Using VASP with PBE, we calculated the volume per atom, density of states near the Fermi level and band gap of 6 crystals that contain sodium. The results are tabulated here. The formula alone determines the mean atomic mass listed in the table. With PBE, calculated volumes tend to be slightly too large, which makes densities slightly too low.

\begin{tabular}{lrrrrr}
\hline
crystal & structure & volume per atom (Å³) & DOS within 0.2 eV of the Fermi level (states/eV per atom) & mean atomic mass (u) & band gap (eV) \\
\hline
NaSb & zinc blende & 42.7 & 2.01 & 72.4 & 0.0 \\
NaMnSb & P4/nmm & 24.4 & 0.62 & 66.6 & 0.0 \\
BaNa9 & P-6m2 & 40.0 & 0.62 & 34.4 & 0.0 \\
NaFeNiAs2 & I-4m2 & 17.6 & 0.50 & 57.5 & 0.0 \\
NaAu & Fd-3m & 20.5 & 0.32 & 110.0 & 0.0 \\
Na2GePbS4 & C2/m & 22.4 & 0.21 & 56.8 & 0.0 \\
\hline
\end{tabular}

In general, volume per atom and density of states near the Fermi level rise together in this set. An exception is Na2GePbS4, whose volume per atom of 22.4 Å³ exceeds that of NaFeNiAs2 (17.6 Å³), yet whose density of states near the Fermi level (0.21 states/eV per atom) is lower than that of NaFeNiAs2 (0.50 states/eV per atom). With 42.7 Å³, the volume per atom of NaSb is the largest in the set. At the other end, NaFeNiAs2 has 17.6 Å³.